For 9 films with (110) faces that contain palladium we have calculated the density of states near the Fermi level and net spin moment per atom with r2SCAN, using the unnamed plane-wave code, and the results are collected in the following table. The crystal structures used here had been relaxed beforehand with PBEsol.

| crystal | crystal structure | film | DOS within 0.2 eV of the Fermi level (states/eV per atom) | net moment per atom (μB) |
|---|---|---|---|---|
| NiCuPd2(110) | – | 8 Å, Cu at the surface | 0.953 | 0.4 |
| Ni6AuPd(110) | – | 8 Å, Au at the surface | 1.039 | 0.6 |
| Ni3Pd(110) | Pmmm | 8.3 Å | 1.092 | 0.7 |
| CoPd(110) | Pmmm | 8.5 Å | 0.731 | 1.1 |
| Mn2FeCuPd2Si2(110) | – | 8 Å, Cu at the surface | 0.404 | 1.2 |
| Mn2CrFePd2Si2(110) | – | 8 Å, Cr at the surface | 0.510 | 1.7 |
| MnCoNiPd(110) | Pmm2 | 4.2 Å | 0.664 | 1.8 |
| MnCrNiPd(110) | – | 8 Å, Cr at the surface | 0.687 | 2.2 |
| Mn2NiPd(110) | – | 8 Å, Mn at the surface | 0.539 | 2.3 |

On the whole, crystals with a larger net spin moment per atom tend to have a lower density of states near the Fermi level, although the trend is not without exceptions. Looking closely, MnCrNiPd(110) and Mn2FeCuPd2Si2(110) do not fit the pattern. The net spin moment per atom is 2.2 μB for MnCrNiPd(110) and 1.2 μB for Mn2FeCuPd2Si2(110), while the density of states near the Fermi level is 0.687 states/eV per atom for MnCrNiPd(110) and 0.404 states/eV per atom for Mn2FeCuPd2Si2(110), so the density of states near the Fermi level of MnCrNiPd(110) is higher. Another case of this kind is Ni3Pd(110) set beside NiCuPd2(110): the net spin moment per atom of Ni3Pd(110) is larger (0.7 μB versus 0.4 μB), whereas its density of states near the Fermi level is higher, 1.092 states/eV per atom against 0.953 states/eV per atom for NiCuPd2(110). The density of states near the Fermi level is highest for Ni3Pd(110), where it reaches 1.092 states/eV per atom, and lowest for Mn2FeCuPd2Si2(110), where it comes to 0.404 states/eV per atom. Among the crystals, 5 contain manganese. Their density of states near the Fermi level averages 0.561 states/eV per atom, and that of the others averages 0.954 states/eV per atom.